For 8 point defects in crystals that contain nitrogen, the table gives the maximum gap near the Fermi level and maximum atomic spin moment. The calculations used mBEEF as implemented in VASP. All structures were first relaxed with HSE06.

| crystal | crystal structure | defect | max. gap near the Fermi level (eV) | max. spin moment of an atom (μB) |
|---|---|---|---|---|
| Si3Sn3N8 | C2 | Sn vacancy (site 2 of 2), cell of 27 atoms | 0.5 | 0.6 |
| ZnCN2 | I-42d | Ga-doped, cell of 32 atoms | 2.1 | 0.6 |
| HC2N3 | Cmc2_1 | H vacancy, cell of 47 atoms | 3.8 | 0.6 |
| GaN | zinc blende | Se-doped, cell of 32 atoms | 0.9 | 0.4 |
| Si2N2O | Cmc2_1 | Au-doped, cell of 40 atoms | 3.7 | 0.3 |
| Mg2AsN3 | Cmc2_1 | Se-doped, cell of 48 atoms | 1.7 | 0.3 |
| AgCSN | Pnnm | Sb-doped, cell of 64 atoms | 2.0 | 0.2 |
| ZnGeN2 | Pna2_1 | Si-doped, cell of 32 atoms | 0.7 | 0.2 |

The H vacancy in HC2N3 has the largest maximum gap near the Fermi level, at 3.8 eV, and the Sn vacancy in Si3Sn3N8 the smallest, at 0.5 eV. The maximum atomic spin moment and the maximum gap near the Fermi level show no clear relation in this table. Crystals that contain carbon (3 of them) have a mean maximum gap near the Fermi level of 2.6 eV, compared with 1.5 eV for the others.